# Change in volume per atom and density of states near the Fermi level across point defects in crystals that contain beryllium

The table below lists change in volume per atom and density of states near the Fermi level for 9 point defects in crystals that contain beryllium. These are calculated values, obtained with PBEsol using GPAW.

| crystal | crystal structure | defect | change in volume (%) | DOS within 0.4 eV of the Fermi level (states/eV per atom) |
|---|---|---|---|---|
| BeGeAsP | R3m | 25% S | -1.00 | 0.149 |
| Be4GaRe | F-43m | Al-doped, cell of 24 atoms | -0.25 | 0.482 |
| HfTi3Be4Si4 | P2/m | Ta-doped, cell of 24 atoms | 0.24 | 0.265 |
| TaVBe2B2 | P-6m2 | Mo-doped, cell of 24 atoms | 1.02 | 0.185 |
| TiBe12 | I4/mmm | Hf-doped, cell of 52 atoms | 1.14 | 0.199 |
| ZnBe4Cu | F-43m | 25% Pt | 1.42 | 0.134 |
| LiBeCuIr | F-43m | Ag-doped, cell of 32 atoms | 1.51 | 0.264 |
| CaBe2Ge2 | P4/nmm | In-doped, cell of 30 atoms | 1.66 | 0.182 |
| Be4CdAu3 | R3 | 25% Zn | 6.81 | 0.203 |

For these crystals, knowing the change in volume per atom does not help much in guessing the density of states near the Fermi level.